Computed mean nearest-neighbour distance and surface energy of selected films that contain nitrogen

Using UPET with PET-OMAD-S, the mean nearest-neighbour distance and surface energy of 13 films that contain nitrogen were calculated, and they are listed in the following table.

```json
[
  {"crystal": "Hf3CN2(110)", "crystal structure": "I4/mmm", "film": "9.2 Å", "mean nearest-neighbour distance (Å)": 2.20, "surface energy (J/m²)": 1.569},
  {"crystal": "ZnGeN2(100)", "crystal structure": "Pna2_1", "film": "13.8 Å", "mean nearest-neighbour distance (Å)": 1.86, "surface energy (J/m²)": 1.692},
  {"crystal": "InAlN2(11-20)", "crystal structure": "P3m1", "film": "8.3 Å", "mean nearest-neighbour distance (Å)": 1.95, "surface energy (J/m²)": 1.446},
  {"crystal": "WMoN2(100)", "crystal structure": "Pmm2", "film": "7.1 Å", "mean nearest-neighbour distance (Å)": 2.10, "surface energy (J/m²)": 1.999},
  {"crystal": "V2CN(110)", "crystal structure": "P4/mmm", "film": "6.2 Å", "mean nearest-neighbour distance (Å)": 1.98, "surface energy (J/m²)": 1.035},
  {"crystal": "Sn3N4(0001)", "crystal structure": "P6_3/m", "film": "3.5 Å", "mean nearest-neighbour distance (Å)": 2.02, "surface energy (J/m²)": 0.893},
  {"crystal": "TaWN2(11-20)", "crystal structure": "P-6m2", "film": "7.3 Å", "mean nearest-neighbour distance (Å)": 2.11, "surface energy (J/m²)": 2.458},
  {"crystal": "AlInSbN(11-20)", "crystal structure": "P3m1", "film": "3.9 Å", "mean nearest-neighbour distance (Å)": 2.07, "surface energy (J/m²)": 0.232},
  {"crystal": "GaInN2(010)", "crystal structure": "Cm", "film": "6.7 Å", "mean nearest-neighbour distance (Å)": 1.94, "surface energy (J/m²)": 1.477},
  {"crystal": "MoN(10-10)", "crystal structure": "P6_3/mmc", "film": "7.4 Å", "mean nearest-neighbour distance (Å)": 2.10, "surface energy (J/m²)": 1.909},
  {"crystal": "HfNF(110)", "crystal structure": "half-Heusler", "film": "5.4 Å", "mean nearest-neighbour distance (Å)": 2.15, "surface energy (J/m²)": 1.257},
  {"crystal": "ScAlN2(11-20)", "crystal structure": "P3m1", "film": "8.3 Å", "mean nearest-neighbour distance (Å)": 1.90, "surface energy (J/m²)": 1.520},
  {"crystal": "TiTa2N3(001)", "crystal structure": "I4/mmm", "film": "6.5 Å", "mean nearest-neighbour distance (Å)": 2.09, "surface energy (J/m²)": 1.009}
]
```

Among these crystals, the surface energy is highest for TaWN2(11-20) (2.458 J/m²) and lowest for AlInSbN(11-20) (0.232 J/m²). Comparing the mean nearest-neighbour distance with the surface energy across the table reveals no clear pattern.